The table lists bulk modulus and minimum optical phonon frequency for 14 crystals of four elements, all calculated with PBE in the unnamed plane-wave code.

```
crystal              bulk modulus (GPa)  min. optical phonon at Γ (cm⁻¹)
YSc4AlN6 (C2/m)                   189.1                           -54.86
HfCoNiSi2 (I-4m2)                 177.5                           134.38
Sr2HfFeO6 (Fm-3m)                 167.7                           -66.07
Ba2TaAlO6 (Fm-3m)                 160.3                           130.53
Ba2SrHf3O9 (P4/mmm)               156.2                            11.39
NaLiTa2O6 (R32)                   138.6                          -139.31
Sc2Ta2GaAs (F222)                 130.2                            86.57
Mg4SiSn3N8 (P3m1)                 121.0                            98.28
Si4Ge4SnC (Imm2)                   77.9                            46.66
Al2GaAsP2 (Imm2)                   75.5                           100.35
Zn2Cd2SeS3 (P3m1)                  55.5                            34.43
SnPb3Te3Se (P4/mmm)                40.4                           -45.68
Na3PSe2S2 (Fmm2)                   20.9                            64.15
Li6WGeS8 (P-42m)                    9.5                            18.02
```

Knowing the bulk modulus of a crystal here says little about its minimum optical phonon frequency. Mean minimum optical phonon frequency: 93.11 cm⁻¹ for the 3 crystals that contain silicon, 12.68 cm⁻¹ for all others.

Where the table lists a negative phonon frequency, read it as imaginary. Such a mode means that this form of the structure is not stable. Some of these crystals exist only on paper, and the calculations here do not show which of them can be made.